We calculated the Young's modulus, elastic constant C12, lattice parameter a and minimum direct gap of 12 crystals of space group I-42m that contain tellurium with PBEsol, using the unnamed code. The results are listed below.

```
crystal     Young's modulus (GPa)  C12 (GPa)   a (Å)  minimum direct gap (eV)
NaMg2AlTe4                  24.00         27  6.7531                      2.2
Mg2AlAgTe4                  37.01         36  6.3643                      1.7
Li2CdSiTe4                  27.94         29  6.1593                      1.3
NaZn2AlTe4                  31.37         32  6.3876                      1.2
Mg2GaAgTe4                  37.15         36  6.3627                      1.2
Mg2AlAuTe4                  38.95         40  6.3192                      1.1
Zn2AlAgTe4                  54.74         41  6.1664                      1.1
Li2HgSiTe4                  26.99         29  6.1642                      0.9
Zn2AlAuTe4                  58.23         43  6.1381                      0.7
Al2CuAgTe4                  54.65         47  6.0676                      0.6
Tl2HgSiTe4                  29.76         22  8.3261                      0.4
CdAg2SiTe4                  40.90         42  6.2597                      0.2
```

There is a tendency for the Young's modulus to be higher when the elastic constant C12 is higher. Li2HgSiTe4 and Tl2HgSiTe4 go against this tendency. Li2HgSiTe4 has the higher elastic constant C12 (29 GPa against 22 GPa), yet its Young's modulus is lower: 26.99 GPa against 29.76 GPa.

Zn2AlAuTe4 has the highest Young's modulus in the table, 58.23 GPa, and NaMg2AlTe4 has the lowest Young's modulus, 24.00 GPa. Averaged over the 3 crystals that contain zinc, the Young's modulus is 48.11 GPa. For the rest it is 35.26 GPa.